Table of net spin moment per atom and degree of spin polarisation near the Fermi level for crystals that contain selenium

The table lists 9 crystals that contain selenium together with their net spin moment per atom and degree of spin polarisation near the Fermi level, as calculated with LDA in VASP 6.6.1. All geometries come from an earlier relaxation with PBEsol.

| crystal | structure | net moment per atom (μB) | degree of spin polarisation (%) |
|---|---|---|---|
| Sr2NiMoSe6 | Fm-3m | 0.08 | 10.5 |
| V3Se4 | C2/m | 0.25 | 3.9 |
| MnHgSeS | R3m | 0.62 | 21.1 |
| FeSe | NiAs type | 0.79 | 27.4 |
| ThMnSe3 | Cmcm | 0.93 | 27.2 |
| MnZnSeS | R3m | 1.15 | 15.5 |
| Mn2NiSe2S | P3m1 | 1.25 | 3.2 |
| Mn2PdSe2S | P3m1 | 1.30 | 12.1 |
| Mn2CuSe2S | P3m1 | 1.32 | 12.8 |

We see no clear relation between the net spin moment per atom and the degree of spin polarisation near the Fermi level in this table. At the top end of the net spin moment per atom column is Mn2CuSe2S (1.32 μB), and at the bottom end is Sr2NiMoSe6 (0.08 μB).